**Computed density and volume per atom of crystals of space group P-4m2 that contain tungsten**

Using VASP 6.6.1 at the r2SCAN level, we obtain the density and volume per atom of 12 crystals of space group P-4m2 that contain tungsten, listed in the table. Unlike the other columns, the mean atomic mass results from the formula alone.

```
crystal,mean atomic mass (u),density (g/cm³),volume per atom (Å³)
Hf3WO8,71,10.979,10.7
WSiC2,59,8.377,11.7
WMo3N2,83,11.509,12.0
Pt2WMo5,132,14.057,15.6
NbGa2W5,144,15.317,15.6
TaPt2W5,186,19.322,16.0
ReW7,184,19.068,16.0
NbW7,172,17.450,16.4
TaW7,183,18.556,16.4
TiV3W8,139,13.792,16.8
Ta5Pt2W,185,18.043,17.0
HfWS4,82,7.298,18.6
```

Sorting by mean atomic mass, we find that the density mostly rises along with it. TiV3W8 departs from this tendency. Its mean atomic mass is higher than that of Pt2WMo5 (139 u against 132 u), but its density is lower (13.792 g/cm³ against 14.057 g/cm³).